**Calculated elastic constant C33 and maximum zone-centre phonon frequency without LO shift for crystals of space group P4/mmm**

The table lists elastic constant C33 and maximum zone-centre phonon frequency without LO shift for 10 crystals of space group P4/mmm, calculated with MEAM in LAMMPS 22 Jul 2025.

```json
[
  {"crystal": "Al3Co", "C33 (GPa)": 137.6, "max. phonon at Γ, no LO shift (cm⁻¹)": 337},
  {"crystal": "Mn4Co3Ni", "C33 (GPa)": 194.7, "max. phonon at Γ, no LO shift (cm⁻¹)": 283},
  {"crystal": "Mn6FeNi7", "C33 (GPa)": 202.2, "max. phonon at Γ, no LO shift (cm⁻¹)": 304},
  {"crystal": "MnCo7", "C33 (GPa)": 216.7, "max. phonon at Γ, no LO shift (cm⁻¹)": 262},
  {"crystal": "Fe4Co3Ni", "C33 (GPa)": 229.1, "max. phonon at Γ, no LO shift (cm⁻¹)": 284},
  {"crystal": "Mn3Fe13", "C33 (GPa)": 229.8, "max. phonon at Γ, no LO shift (cm⁻¹)": 281},
  {"crystal": "MnFeCo2", "C33 (GPa)": 240.9, "max. phonon at Γ, no LO shift (cm⁻¹)": 283},
  {"crystal": "MnCoNi6", "C33 (GPa)": 255.2, "max. phonon at Γ, no LO shift (cm⁻¹)": 317},
  {"crystal": "MnFe2Ni9", "C33 (GPa)": 269.8, "max. phonon at Γ, no LO shift (cm⁻¹)": 308},
  {"crystal": "Co5Pd", "C33 (GPa)": 313.5, "max. phonon at Γ, no LO shift (cm⁻¹)": 296}
]
```

Sorting the crystals by elastic constant C33 leaves the maximum zone-centre phonon frequencies without LO shift without a clear trend. Al3Co tops the table in maximum zone-centre phonon frequency without LO shift with 337 cm⁻¹, while MnCo7 comes last with 262 cm⁻¹.